Listed below are 12 crystals of three elements together with their maximum zone-centre phonon frequency without LO shift, elastic constant C11, effective electron mass and Poisson's ratio. These values were obtained from PBEsol calculations in VASP 6.6.1.

| crystal | structure | max. phonon at Γ, no LO shift (cm⁻¹) | C11 (GPa) | electron mass (mₑ) | Poisson's ratio |
|---|---|---|---|---|---|
| RbICl2 | R-3m | 263 | 19 | 0.874 | 0.3147 |
| ZnIn2Te4 | I-4 | 182 | 43 | 0.085 | 0.2619 |
| Li2PdH4 | I4/mmm | 1902 | 92 | 0.331 | 0.3172 |
| ScAlP2 | P3m1 | 387 | 102 | 0.741 | 0.4052 |
| ZnCS3 | R-3c | 913 | 134 | 0.380 | 0.3187 |
| LiBeP | P4/nmm | 627 | 180 | 0.319 | 0.2152 |
| ScAgO2 | P6_3/mmc | 671 | 211 | 0.580 | 0.3669 |
| La2ZnO4 | I4/mmm | 658 | 250 | 0.558 | 0.3233 |
| YAlO3 | R3m | 674 | 256 | 0.406 | 0.3086 |
| HfNiGe | half-Heusler | 250 | 275 | 0.605 | 0.2606 |
| TaIrGe | half-Heusler | 210 | 297 | 0.265 | 0.3328 |
| YGaN2 | R-3m | 585 | 320 | 0.403 | 0.3869 |

Within this set of crystals, the Poisson's ratio shows no evident dependence on the maximum zone-centre phonon frequency without LO shift. Of the crystals in the table, Li2PdH4 has the highest maximum zone-centre phonon frequency without LO shift, at 1902 cm⁻¹, and ZnIn2Te4 has the lowest, at 182 cm⁻¹.